## Table of effective electron mass and band gap: crystals of four elements

This table collects 9 crystals of four elements. Their effective electron mass and band gap were calculated with VASP at the LAK level. Structure relaxation was done in an earlier step, using PBEsol. No calculation was needed for the mean atomic mass, because it is set by the formula of each crystal. Whether every crystal here can be made is beyond what these calculations show. Some exist only as computed structures.

| crystal | electron mass (mₑ) | band gap (eV) | mean atomic mass (u) |
|---|---|---|---|
| SiSnPb2O8 (P2) | 0.16 | 0.6 | 57.4 |
| Ga2InBiO6 (P-3m1) | 0.28 | 1.6 | 55.9 |
| InAgGe2O6 (R-3) | 0.32 | 1.6 | 46.4 |
| KAgH2O2 (Pma2) | 0.52 | 1.8 | 30.2 |
| In2SiSnO7 (Cm) | 0.31 | 2.9 | 44.4 |
| HfSi2SnO8 (I-4m2) | 0.45 | 4.0 | 40.1 |
| CaH12Br2O6 (P321) | 0.41 | 4.7 | 14.7 |
| Sc2TiSiO7 (Cm) | 3.21 | 4.8 | 25.3 |
| RbHSO4 (P2_1/c) | 0.50 | 6.1 | 26.1 |

The effective electron mass mostly runs against the mean atomic mass: when the mean atomic mass is higher, the effective electron mass is usually smaller. An example that goes the other way: the mean atomic mass of KAgH2O2 (30.2 u) is higher than that of CaH12Br2O6 (14.7 u), and still KAgH2O2 has a larger effective electron mass, 0.52 mₑ compared with 0.41 mₑ.